Calculated band gaps of crystals that contain potassium

Calculations with PBE, carried out in FLEUR MaX-R8.1, provide the band gaps of the 9 crystals that contain potassium listed below. The mean atomic mass is not a calculated result. It follows directly from the chemical formula.

<table>
<tr><th>crystal</th><th>structure</th><th>band gap (eV)</th><th>mean atomic mass (u)</th></tr>
<tr><td>KF</td><td>rock salt</td><td>5.956</td><td>29</td></tr>
<tr><td>K5I2N</td><td>P4/mmm</td><td>0.000</td><td>58</td></tr>
<tr><td>KNa2SbI6</td><td>P4/m</td><td>0.283</td><td>97</td></tr>
<tr><td>KCl</td><td>rock salt</td><td>5.044</td><td>37</td></tr>
<tr><td>KAu3O2</td><td>P-3m1</td><td>1.736</td><td>110</td></tr>
<tr><td>CsKAu2</td><td>P4/mmm</td><td>0.282</td><td>141</td></tr>
<tr><td>KLaSn2O6</td><td>I-42m</td><td>1.396</td><td>51</td></tr>
<tr><td>K2NaAu3Sb2</td><td>R-3m</td><td>0.872</td><td>117</td></tr>
<tr><td>KNbO3</td><td>R3m</td><td>2.457</td><td>36</td></tr>
</table>

The largest band gap in the table belongs to KF (5.956 eV). The smallest belongs to K5I2N (0.000 eV). The band gap tends to decrease as the mean atomic mass increases. Crystals whose mean atomic mass is higher mostly show a smaller band gap. One exception is K2NaAu3Sb2, compared with K5I2N. Although the mean atomic mass of K2NaAu3Sb2 is higher (117 u against 58 u), its band gap (0.872 eV) is larger than that of K5I2N (0.000 eV).